The following shear modulus, maximum zone-centre phonon frequency without LO shift and elastic constant C33 of 10 crystals that contain oxygen come from calculations I ran in UPET 0.3.1 with PET-OMat-S.

```
crystal            shear modulus (GPa)  max. phonon at Γ, no LO shift (cm⁻¹)  C33 (GPa)
Li2TaNbO6 (P4/m)                  97.1                                 865.4     465.21
Sr2ZrVO6 (P4/mmm)                 94.4                                 802.7     327.61
HfCd2GeO6 (R3)                    79.9                                 739.5     201.18
Li2IrOsO6 (R-3)                   83.4                                 680.5     240.42
NbO2 (rutile)                     94.2                                 672.2     332.71
LaTi2PbO6 (R32)                   31.1                                 658.5     258.31
Ta3MoO6 (R3)                      34.6                                 591.8     331.08
TiCr3O6 (R3)                      89.1                                 553.5     243.50
Zn2CdHgO4 (P3m1)                  25.1                                 541.8     194.80
CdO (wurtzite)                    22.3                                 428.0     113.45
```

As a rule, a higher maximum zone-centre phonon frequency without LO shift goes with a higher shear modulus in this table, with some exceptions. The tendency does not hold for HfCd2GeO6 and NbO2. Although HfCd2GeO6 has the higher maximum zone-centre phonon frequency without LO shift, 739.5 cm⁻¹ compared with 672.2 cm⁻¹, its shear modulus of 79.9 GPa is lower than the 94.2 GPa of NbO2. Of all entries, Li2TaNbO6 shows the highest shear modulus (97.1 GPa) and CdO the lowest (22.3 GPa). Averaged over the 3 crystals that contain cadmium, the shear modulus is 42.4 GPa. For the rest it is 74.8 GPa.